For 10 crystals that contain germanium, the band gap and effective electron mass were calculated with LDA using SIESTA. The results are collected in the following table. Structural relaxation had been performed separately, with PBEsol, before the values reported here were computed. The mean atomic mass is obtained from the formula of each compound and is therefore not an outcome of the calculations.

```
crystal    structure  band gap (eV)  electron mass (mₑ)  mean atomic mass (u)
Zn2GeSnN4         Pc            1.0               0.126                    47
GeSn2N4       P2_1/m            0.6               0.134                    52
ZrGeO4         P-4m2            0.9               0.248                    38
SiGe5N8          I-4            2.4               0.279                    36
Ga2SiGeO7         Cm            2.6               0.325                    32
Ge2SiN4           Cc            2.6               0.334                    33
Si3Ge3N8        R-3m            2.5               0.368                    30
SiGe5N8         R-3m            2.0               0.398                    36
GeO2          P6_222            2.7               0.404                    35
SiGe3N4O2         P1            3.3               0.453                    33
```

The effective electron mass ranges from 0.126 mₑ for Zn2GeSnN4 to 0.453 mₑ for SiGe3N4O2. The effective electron mass and the band gap show a broad tendency to go together. Crystals with a larger effective electron mass mostly also have a larger band gap.

A counterexample is provided by SiGe5N8 (R-3m) and Ga2SiGeO7. The former has the larger effective electron mass, 0.398 mₑ as opposed to 0.325 mₑ, but the smaller band gap, 2.0 eV as opposed to 2.6 eV. Separating out the 6 crystals that contain silicon gives a mean effective electron mass of 0.360 mₑ for this subset and 0.228 mₑ for the others.